**Ionisation energy and band gap of films that contain oxygen from calculation**

The table below collects the calculated ionisation energy and band gap of 9 films that contain oxygen, obtained with MS2 in VASP 6.6.1. The crystal structures had been relaxed with PBE before these calculations.

| crystal | crystal structure | film | ionisation energy (eV) | band gap (eV) |
|---|---|---|---|---|
| SiO2(100) | rutile | 6.4 Å | 9.0 | 5.0 |
| CaMoO4(001) | I4_1/a | 11.6 Å | 7.6 | 3.5 |
| SiGeO4(010) | P2_12_12 | 7.0 Å | 7.4 | 3.1 |
| MgO(110) | rock salt | 15.0 Å | 4.8 | 2.3 |
| BaO2(001) | I4/mmm | 10.4 Å | 4.6 | 2.8 |
| TeO2(010) | P2_12_12_1 | 10.2 Å | 6.0 | 3.0 |
| Si2N2O(010) | Cmc2_1 | 11.1 Å | 6.7 | 3.4 |
| NaTaO3(100) | Cmcm | 3.6 Å | 6.6 | 3.2 |
| ScAlO3(001) | Pnma | 7.5 Å | 6.6 | 3.9 |

Broadly, the band gap and the ionisation energy move in the same direction: the larger the one, the higher the other, with some exceptions. Against this tendency, ScAlO3(001) has a larger band gap than SiGeO4(010) (3.9 eV against 3.1 eV) but a lower ionisation energy (6.6 eV against 7.4 eV). For the 3 crystals that contain silicon, the band gap averages 3.8 eV, whereas the other crystals average 3.1 eV. At the top of the range in band gap stands SiO2(100) with 5.0 eV, while MgO(110), with 2.3 eV, sits at the bottom.